Minimum optical phonon frequency, lattice parameter c and mean nearest-neighbour distance computed for crystals with the wurtzite structure

For 19 crystals with the wurtzite structure we compute the minimum optical phonon frequency, lattice parameter c and mean nearest-neighbour distance with PET-MAD-S 1.6+D3(BJ), using UPET 0.3.1, and collect the results in the table below.

```
crystal  min. optical phonon at Γ (cm⁻¹)  c (Å)  mean nearest-neighbour distance (Å)
AuCl                               −75.3   8.43                                 2.34
HgTe                                20.2   7.60                                 2.83
InSb                                33.2   7.57                                 2.82
CdTe                                28.3   7.55                                 2.82
MgTe                                39.9   7.42                                 2.78
InAs                                46.7   7.05                                 2.63
CdSe                                37.4   7.04                                 2.64
InP                                 53.0   6.82                                 2.54
ZnSe                                53.5   6.54                                 2.44
AlP                                112.2   6.33                                 2.36
GaP                                 81.0   6.31                                 2.35
LiCl                                67.7   6.22                                 2.35
CuCl                                33.5   6.22                                 2.29
ZnS                                 67.7   6.21                                 2.32
InN                                 87.4   5.68                                 2.15
ZnO                                 90.1   5.20                                 1.96
GaN                                141.9   5.17                                 1.94
AlN                                248.9   4.96                                 1.88
BN                                 463.6   4.20                                 1.56
```

The mean nearest-neighbour distance spans a range from 1.56 Å for BN to 2.83 Å for HgTe. The table shows a general tendency for the mean nearest-neighbour distance to rise as the lattice parameter c rises. Compare AuCl with CdSe. The lattice parameter c of AuCl is larger (8.43 Å against 7.04 Å), while its mean nearest-neighbour distance is smaller (2.34 Å against 2.64 Å). We find no steady trend in the mean nearest-neighbour distance when a single element moves down its group: AlP 2.36 Å, GaP 2.35 Å, InP 2.54 Å. Whenever a phonon frequency in the table is negative, it represents an imaginary frequency, and the structure in question is not stable in this form.